What follows is a table of 12 crystals that contain oxygen. For each, the longitudinal speed of sound, transverse speed of sound and Poisson's ratio come from calculations with PBEsol, carried out in VASP.

\begin{tabular}{lrrr}
\hline
crystal & longitudinal speed of sound (km/s) & transverse speed of sound (km/s) & Poisson's ratio \\
\hline
SbNO (I2\_12\_12\_1) & 2.817 & 1.505 & 0.3003 \\
NaO3F (P2\_13) & 4.098 & 2.043 & 0.3347 \\
Cd3CoO4 (Pm-3m) & 5.236 & 2.370 & 0.3712 \\
MgZnCdO3 (Cm) & 5.571 & 2.427 & 0.3829 \\
Sr4TeO3 (Pm-3m) & 4.822 & 2.876 & 0.2240 \\
Zn3CdO4 (Pm-3m) & 5.933 & 2.892 & 0.3441 \\
BaHf2PbO6 (Pmm2) & 5.426 & 3.027 & 0.2741 \\
MnNiAs2O6 (R3m) & 5.804 & 3.100 & 0.3005 \\
Li2TaNbO6 (Pmm2) & 6.761 & 3.690 & 0.2878 \\
TiSiO4 (F-43m) & 8.938 & 3.695 & 0.3969 \\
ZrSn3O8 (R-3) & 7.108 & 3.818 & 0.2973 \\
ScAsO4 (I4\_1/amd) & 7.584 & 4.051 & 0.3004 \\
\hline
\end{tabular}

There is a general tendency in the table for a higher transverse speed of sound to go along with a higher longitudinal speed of sound. One exception is Sr4TeO3. Its transverse speed of sound of 2.876 km/s is higher than the 2.370 km/s of Cd3CoO4, but its longitudinal speed of sound, at 4.822 km/s, is lower than that of Cd3CoO4, at 5.236 km/s. Of all the crystals in the table, TiSiO4 has the highest longitudinal speed of sound, at 8.938 km/s, and SbNO has the lowest, at 2.817 km/s.